### Crystals of space group I4/mmm that contain palladium: densities of states near the Fermi level

For 7 crystals of space group I4/mmm that contain palladium we calculated the densities of states near the Fermi level with PBEsol, using SIESTA, and collected the results in the table below. The atomic positions and cell shapes were taken from a prior relaxation with r2SCAN. The column with the mean atomic mass was not calculated. It is simply worked out from the chemical formula.

```
crystal   DOS within 0.2 eV of the Fermi level (states/eV per atom)  mean atomic mass (u)
MnCo5Pd2                                                        1.1                  70.3
Au3Pd                                                           0.3                 174.3
CaPd2As2                                                        0.4                  80.6
ZrPd7As2                                                        0.4                  98.6
Fe2PdPt5                                                        1.1                 149.2
Pd8Mo                                                           0.9                 105.3
PdPt2                                                           1.9                 165.5
```

The highest density of states near the Fermi level here is that of PdPt2, 1.9 states/eV per atom, and the lowest is that of Au3Pd, 0.3 states/eV per atom. Within this set, there is no clear link between mean atomic mass and density of states near the Fermi level.